Table of density, transverse speed of sound and bulk modulus for crystals of space group I4/mmm

All values in the table were calculated with PET-OMAD-S using UPET 0.3.1. They cover the density, transverse speed of sound and bulk modulus of 9 crystals of space group I4/mmm.

```
crystal,density (g/cm³),transverse speed of sound (km/s),bulk modulus (GPa)
Pt5Rh3,18.5,2.390,268
InAu2,15.1,0.806,105
Ta3NbC4,12.9,3.392,299
ZrCd3,8.7,1.853,82
SnPb4Te5,8.0,1.603,41
Ti2Zn5Rh,7.7,2.251,127
AgTeSe2,7.2,1.661,65
Ba3In2O5F2,6.3,2.392,92
Ca,1.6,2.256,18
```

Ta3NbC4 marks the upper end of the bulk modulus range with 299 GPa, and Ca the lower end with 18 GPa. A higher bulk modulus mostly goes with a higher density. Ba3In2O5F2 and SnPb4Te5 do not follow this: Ba3In2O5F2 has the higher bulk modulus (92 GPa against 41 GPa), but its density is lower (6.3 g/cm³ against 8.0 g/cm³). Ti2Zn5Rh versus ZrCd3 is a further counterexample: the bulk modulus is higher for Ti2Zn5Rh (127 GPa against 82 GPa), whereas the density is lower for Ti2Zn5Rh (7.7 g/cm³ against 8.7 g/cm³).